This table gives calculated work function and mean nearest-neighbour distance for 9 films with (010) faces. The calculations used PBE and were run in GPAW 26.7.0.

| crystal | crystal structure | film | work function (eV) | mean nearest-neighbour distance (Å) |
|---|---|---|---|---|
| AlGa2SbAs2(010) | Imm2 | 6.3 Å | 4.781 | 2.525 |
| PtIrGe2(010) | Pmc2_1 | 12.6 Å | 4.731 | 2.467 |
| Nb2AsP(010) | Pc | 4.8 Å | 4.598 | 2.531 |
| TiVSi4(010) | P2_1/m | 7.1 Å | 4.493 | 2.452 |
| TiTaSi4(010) | P2_1/m | 7.2 Å | 4.332 | 2.480 |
| WMoSi3Ge(010) | Amm2 | 6.9 Å | 4.297 | 2.554 |
| HfSi(010) | Pnma | 7.6 Å | 3.583 | 2.548 |
| ZrSi(010) | – | 10 Å, Zr at the surface | 3.515 | 2.566 |
| Ba6AlGa2As3(010) | – | 8 Å, Ga at the surface | 2.923 | 3.024 |

As a rule, though with some exceptions, the work function is smaller for crystals whose mean nearest-neighbour distance is larger. Compared with TiVSi4(010), AlGa2SbAs2(010) has a larger mean nearest-neighbour distance (2.525 Å versus 2.452 Å) but a larger work function (4.781 eV versus 4.493 eV), contrary to the general pattern.